Crystals of space group R3m: formation energies

Using VASP 6.6.1 at the LDA level, we obtained the formation energies of 8 crystals of space group R3m, as listed below. From the formula alone, the mean atomic mass is fixed, so it is not a computed result.

```
crystal      formation energy (eV/atom)  mean atomic mass (u)
Y2AlGa2N5                         -1.13                    41
MgZn3CdS5                         -0.95                    49
AlGa4As3P2                        -0.38                    59
Ga5Sb2As2P                        -0.21                    77
SiGe9                              0.01                    68
GeSn9                              0.02                   114
Ge9Sn                              0.03                    77
Ge2Sn2Pb3C3                        0.96                   104
```

- The formation energy ranges from -1.13 eV/atom for Y2AlGa2N5 to 0.96 eV/atom for Ge2Sn2Pb3C3.
- There is a clear tendency for the mean atomic mass to be higher in crystals whose formation energy is higher.
- One departure from this trend involves SiGe9 and Ga5Sb2As2P: although the formation energy of SiGe9 is higher (0.01 eV/atom versus -0.21 eV/atom), its mean atomic mass, 68 u, is lower than that of Ga5Sb2As2P, 77 u.
- For the 4 entries that contain germanium, the mean formation energy is 0.26 eV/atom, against -0.67 eV/atom for the others.